Table of lattice parameter b, lattice parameter a and density, calculated with PBE+D3 in VASP, covering 6 crystals of space group Immm.

\begin{tabular}{lrrr}
\hline
crystal & b (Å) & a (Å) & density (g/cm³) \\
\hline
CaMg4O5 & 4.402 & 3.0461 & 3.5 \\
Mg4HgO5 & 4.372 & 3.0717 & 5.9 \\
LiC & 4.800 & 3.5760 & 1.4 \\
KC & 6.005 & 4.7526 & 1.6 \\
Mg4CdO5 & 4.369 & 3.0434 & 4.7 \\
Mg4ZnO5 & 4.226 & 2.9925 & 4.3 \\
\hline
\end{tabular}

The highest density in the table is that of Mg4HgO5 (5.9 g/cm³), the lowest that of LiC (1.4 g/cm³). There is a general tendency here for a larger lattice parameter b to go with a lower density. Compare Mg4HgO5 with Mg4ZnO5: Mg4HgO5 has the larger lattice parameter b (4.372 Å against 4.226 Å) but the higher density (5.9 g/cm³ against 4.3 g/cm³). The lattice parameter b hardly differs between CaMg4O5 (4.402 Å) and Mg4HgO5 (4.372 Å), yet the density does: 3.5 g/cm³ against 5.9 g/cm³. Replacing one element by the next one down its group raises the density each time: Mg4ZnO5 4.3 g/cm³, Mg4CdO5 4.7 g/cm³, Mg4HgO5 5.9 g/cm³.